## Table of band gaps for crystals of space group R-3m

The 9 crystals of space group R-3m below are listed with their band gaps, computed by HSE06 in the unnamed plane-wave code. Unlike the other columns, the mean atomic mass requires no calculation beyond the formula.

```
crystal  band gap (eV)  mean atomic mass (u)
LiAlO2            8.51                  16.5
Al4C3             2.16                  20.6
Mg2NCl            3.66                  24.5
SiS2              2.23                  30.7
GaP               1.44                  50.3
GaS               2.94                  50.9
Ca2AsI            2.25                  70.5
Te                0.00                 127.6
Pb2TeSe           0.97                 155.2
```

Extremes of band gap: maximum 8.51 eV (LiAlO2), minimum 0.00 eV (Te). Crystals with a higher mean atomic mass tend to have a smaller band gap. Counter to this, GaS combines a higher mean atomic mass than Al4C3 (50.9 u against 20.6 u) with a larger band gap (2.94 eV against 2.16 eV).